Calculations with PBEsol in VASP gave the density of states near the Fermi level, substitution energy and maximum atomic spin moment of 10 point defects in crystals that contain iron. The table shows the results.

| crystal | crystal structure | defect | DOS within 0.4 eV of the Fermi level (states/eV per atom) | substitution energy (eV) | max. spin moment of an atom (μB) |
|---|---|---|---|---|---|
| Ti2MnFeO6 | R3 | Cu-doped, cell of 40 atoms | 0.34 | 1.24 | 3.9 |
| MnFeNi5Pt | Immm | Au-doped, cell of 32 atoms | 0.87 | 0.88 | 3.3 |
| MnFe3Ni2Pt2 | Pmmm | Pd-doped, cell of 32 atoms | 1.11 | 0.50 | 3.1 |
| FeCoNi | I4mm | Al-doped, cell of 27 atoms | 1.06 | −1.29 | 2.4 |
| Fe | bcc | Ni-doped, cell of 32 atoms | 0.97 | 0.33 | 2.2 |
| Fe2As | P4/nmm | Ni-doped, cell of 24 atoms | 0.96 | −0.18 | 2.1 |
| Fe5SiB2 | I4/mcm | Al-doped, cell of 32 atoms | 0.91 | 1.18 | 1.9 |
| Fe2B | I4/mcm | Ru-doped, cell of 24 atoms | 0.87 | 0.56 | 1.8 |
| ScFe2 | cubic Laves | Mg-doped, cell of 24 atoms | 0.88 | 1.07 | 1.6 |
| YFe2Si2 | I4/mmm | In-doped, cell of 25 atoms | 0.88 | 2.87 | 0.7 |

There is an inverse trend between the density of states near the Fermi level and the substitution energy. Crystals with a higher density of states near the Fermi level mostly show a lower substitution energy. An exception is Al-doped Fe5SiB2. Its density of states near the Fermi level of 0.91 states/eV per atom is higher than the 0.87 states/eV per atom of Ru-doped Fe2B. Its substitution energy of 1.18 eV is higher than the 0.56 eV of Ru-doped Fe2B.

Pd-doped MnFe3Ni2Pt2 and Ni-doped Fe2As also break the trend. Pd-doped MnFe3Ni2Pt2 has the higher density of states near the Fermi level, 1.11 states/eV per atom compared with 0.96 states/eV per atom. But its substitution energy, 0.50 eV, is higher than the −0.18 eV of Ni-doped Fe2As. We can split the table in two. The 3 crystals that contain nickel average 1.01 states/eV per atom in density of states near the Fermi level. The others average 0.83 states/eV per atom. With 0.87 states/eV per atom and 0.88 states/eV per atom, Au-doped MnFeNi5Pt and In-doped YFe2Si2 hardly differ in density of states near the Fermi level. In substitution energy they clearly do, with 0.88 eV and 2.87 eV. The lowest density of states near the Fermi level belongs to Cu-doped Ti2MnFeO6 (0.34 states/eV per atom). The highest belongs to Pd-doped MnFe3Ni2Pt2 (1.11 states/eV per atom).